For 11 films with (11-20) faces, the density of states near the Fermi level, surface energy and work function were computed with r2SCAN using VASP, and the results are given in the table.

| crystal | crystal structure | film | DOS within 0.2 eV of the Fermi level (states/eV per atom) | surface energy (J/m²) | work function (eV) |
|---|---|---|---|---|---|
| PdTeSe(11-20) | P3m1 | 9.8 Å | 0.3 | 0.60 | 4.68 |
| Hf4BiAsP2(11-20) | P-6m2 | 9.3 Å | 0.4 | 1.64 | 4.02 |
| WN(11-20) | WC type | 10.0 Å | 0.4 | 1.85 | 4.48 |
| V2Ru3Ge2(11-20) | R3m | 10.4 Å | 0.5 | 2.27 | 4.54 |
| Nb2PC(11-20) | P6_3/mmc | 8.2 Å | 0.6 | 2.58 | 4.10 |
| ZrHfN2(11-20) | P-6m2 | 4.7 Å | 0.6 | 2.64 | 3.77 |
| NbS(11-20) | NiAs type | 9.8 Å | 0.8 | 1.12 | 3.93 |
| NbVC(11-20) | P3m1 | 6.0 Å | 0.9 | 3.30 | 3.33 |
| ThAg2(11-20) | P6/mmm | 12.0 Å | 0.9 | 1.38 | 3.73 |
| Y2C(11-20) | R-3m | 8.9 Å | 1.0 | 1.44 | 2.80 |
| Ti6NO2(11-20) | P-31m | 10.2 Å | 1.0 | 2.74 | 3.53 |

A larger work function tends to go with a lower density of states near the Fermi level, although the relation is not strict. Against this tendency, the density of states near the Fermi level of V2Ru3Ge2(11-20) is higher than that of Hf4BiAsP2(11-20), 0.5 states/eV per atom as opposed to 0.4 states/eV per atom, even though V2Ru3Ge2(11-20) has the larger work function of the two (4.54 eV as opposed to 4.02 eV). In terms of work function, ZrHfN2(11-20) (3.77 eV) and ThAg2(11-20) (3.73 eV) are almost indistinguishable. Their density of states near the Fermi level, however, is 0.6 states/eV per atom and 0.9 states/eV per atom respectively. The 3 crystals that contain carbon have a mean density of states near the Fermi level of 0.8 states/eV per atom, compared with 0.6 states/eV per atom for the rest.